# Calculated mean nearest-neighbour distance and density of crystals that contain oxygen

For 14 crystals that contain oxygen, the table reports mean nearest-neighbour distance and density as obtained from calculations with CHGNet 0.3.0. These calculations were carried out in the chgnet package. The mean atomic mass requires no calculation beyond the formula of each crystal.

\begin{tabular}{lrrrr}
\hline
crystal & structure & mean atomic mass (u) & mean nearest-neighbour distance (Å) & density (g/cm³) \\
\hline
MgMoPb2O6 & I4/m & 63.06 & 2.105 & 7.96 \\
Sr2IrO4 & I4/mmm & 61.64 & 2.139 & 7.17 \\
Zr3HfO8 & R-3m & 48.35 & 2.212 & 7.13 \\
CuO & rock salt & 39.77 & 2.116 & 6.97 \\
Ti2SnPbO6 & R32 & 51.76 & 2.100 & 6.96 \\
La2TiBiO6 & R3 & 63.07 & 2.137 & 6.56 \\
Zr2HfTiO8 & P1 & 44.73 & 2.002 & 6.32 \\
La2TiVO6 & P4/mmm & 47.26 & 2.121 & 6.30 \\
ScNbO4 & P-4m2 & 33.64 & 2.028 & 5.10 \\
Ti3VO8 & Immm & 26.88 & 1.957 & 4.21 \\
Ca4Sb2O & I4/mmm & 59.98 & 2.679 & 3.88 \\
Sc2O3 & C2/m & 27.58 & 2.049 & 3.71 \\
MgSeO4 & Cmcm & 27.88 & 1.731 & 3.63 \\
VO2F & P4/mmm & 25.48 & 1.861 & 3.23 \\
\hline
\end{tabular}

Crystals with a higher mean atomic mass tend to have a larger mean nearest-neighbour distance. A counterexample is found in MgMoPb2O6 and Zr3HfO8. With 63.06 u against 48.35 u, MgMoPb2O6 has the higher mean atomic mass. With 2.105 Å against 2.212 Å, its mean nearest-neighbour distance is still smaller than that of Zr3HfO8. Ca4Sb2O shows the largest mean nearest-neighbour distance in the table, with 2.679 Å. MgSeO4 lies at the other end, with 1.731 Å.

Whether every crystal listed here can be synthesised is not settled by such calculations. Some are known only from theory.